Net spin moment per atom, density and mean nearest-neighbour distance of crystals that contain arsenic: calculated values

In the table that follows, 11 crystals that contain arsenic are listed together with their net spin moment per atom, density and mean nearest-neighbour distance. These values were not measured but calculated, with r2SCAN in VASP 6.6.1.

| crystal | structure | net moment per atom (μB) | density (g/cm³) | mean nearest-neighbour distance (Å) |
|---|---|---|---|---|
| Cu2As2O7 | C2/m | 0.182 | 4.76 | 1.73 |
| CrAsO4 | Cmcm | 0.500 | 4.74 | 1.74 |
| Na3MnAsCO7 | P2_1/m | 0.385 | 3.34 | 1.75 |
| VNiAs | half-Heusler | 0.667 | 7.03 | 2.42 |
| Mn3PtAs | P-4m2 | 0.000 | 7.33 | 2.50 |
| MnPtAs | half-Heusler | 1.372 | 10.03 | 2.60 |
| SrMnCuAs2 | I-4m2 | 0.800 | 5.73 | 2.66 |
| TmAs | rock salt | 0.884 | 8.37 | 2.89 |
| HoAs | rock salt | 2.003 | 8.20 | 2.90 |
| DyAs | rock salt | 2.482 | 7.97 | 2.91 |
| GdAs | rock salt | 3.499 | 7.56 | 2.94 |

The net spin moment per atom and the mean nearest-neighbour distance went largely together: a larger net spin moment per atom usually came with a larger mean nearest-neighbour distance. One exception was CrAsO4: its net spin moment per atom was larger than that of Mn3PtAs (0.500 μB against 0.000 μB), yet its mean nearest-neighbour distance, 1.74 Å, was smaller than the 2.50 Å of Mn3PtAs. The 3 crystals that contain oxygen had a mean net spin moment per atom of 0.356 μB, the others one of 1.463 μB.